### Crystals of space group P-3m1 that contain germanium compared by lattice parameter a and product of resistivity and mean free path

The table below lists the calculated lattice parameter a and product of resistivity and mean free path of 7 crystals of space group P-3m1 that contain germanium. All values were obtained with PBE in VASP.

| crystal | a (Å) | resistivity × mean free path (×10⁻¹⁶ Ω m²) |
|---|---|---|
| Ni2Ge3 | 4.027 | 8.300 |
| Ru2Ge3 | 4.074 | 13.692 |
| Pt2Ge3 | 4.173 | 9.101 |
| YAl2Ge2 | 4.285 | 18.309 |
| YGe2Pb2 | 4.290 | 22.122 |
| LaAl2Ge2 | 4.337 | 18.584 |
| YCd2Ge2 | 4.443 | 16.927 |

Among these crystals, YGe2Pb2 has the largest product of resistivity and mean free path, at 22.122 ×10⁻¹⁶ Ω m², and Ni2Ge3 the smallest, at 8.300 ×10⁻¹⁶ Ω m². There is a general tendency for the product of resistivity and mean free path to be larger where the lattice parameter a is larger. One departure from the rule concerns YCd2Ge2 and YGe2Pb2. Although YCd2Ge2 has the larger lattice parameter a (4.443 Å, compared with 4.290 Å), its product of resistivity and mean free path of 16.927 ×10⁻¹⁶ Ω m² is smaller than the 22.122 ×10⁻¹⁶ Ω m² of YGe2Pb2. The 3 crystals that contain yttrium have a mean product of resistivity and mean free path of 19.119 ×10⁻¹⁶ Ω m², the others one of 12.419 ×10⁻¹⁶ Ω m².